Density of states near the Fermi level and change in volume per atom for antimony-doped crystals that contain nickel

The table lists density of states near the Fermi level and change in volume per atom for 11 antimony-doped crystals that contain nickel, calculated with r2SCAN in the unnamed code.

\begin{tabular}{lrrrr}
\hline
crystal & crystal structure & defect & DOS within 0.4 eV of the Fermi level (states/eV per atom) & change in volume (\%) \\
\hline
Co2NiSi6 & P-3m1 & Sb-doped, cell of 36 atoms & 0.200 & 2.3 \\
NiSi & P2\_13 & Sb-doped, cell of 32 atoms & 0.364 & 3.6 \\
Ni2Pt2Si3Ge & P4mm & Sb-doped, −2\% biaxial strain in the (001) plane, cell of 32 atoms & 0.322 & 1.6 \\
NiSi2 & fluorite & Sb-doped, cell of 24 atoms & 0.296 & 4.5 \\
NiPt5SiGe3 & Amm2 & Sb-doped, cell of 30 atoms & 0.375 & 1.8 \\
Ni2Ge & P6\_3/mmc & Sb-doped, cell of 36 atoms & 0.558 & 1.6 \\
ThNi2Ge2 & I4/mmm & Sb-doped, +0.75\% biaxial strain in the (001) plane, cell of 25 atoms & 0.548 & 1.4 \\
NiPtIr2Si4 & Pm & Sb-doped, cell of 32 atoms & 0.236 & 2.2 \\
Al2NiO4 & spinel & Sb-doped, cell of 28 atoms & 0.170 & 5.1 \\
AlNi & CsCl type & Sb-doped, cell of 32 atoms & 0.400 & 2.1 \\
Ni4Si3Ge & R3 & Sb-doped, cell of 32 atoms & 0.383 & 2.6 \\
\hline
\end{tabular}

The highest density of states near the Fermi level belongs to Sb-doped Ni2Ge, at 0.558 states/eV per atom. The lowest belongs to Sb-doped Al2NiO4, at 0.170 states/eV per atom. In most cases, the larger the change in volume per atom, the lower the density of states near the Fermi level. Sb-doped NiSi and Sb-doped NiPtIr2Si4 depart from this. The change in volume per atom of Sb-doped NiSi is larger (3.6 % against 2.2 %), but its density of states near the Fermi level is higher (0.364 states/eV per atom against 0.236 states/eV per atom). The 5 crystals that contain germanium have a mean density of states near the Fermi level of 0.437 states/eV per atom, the others one of 0.278 states/eV per atom.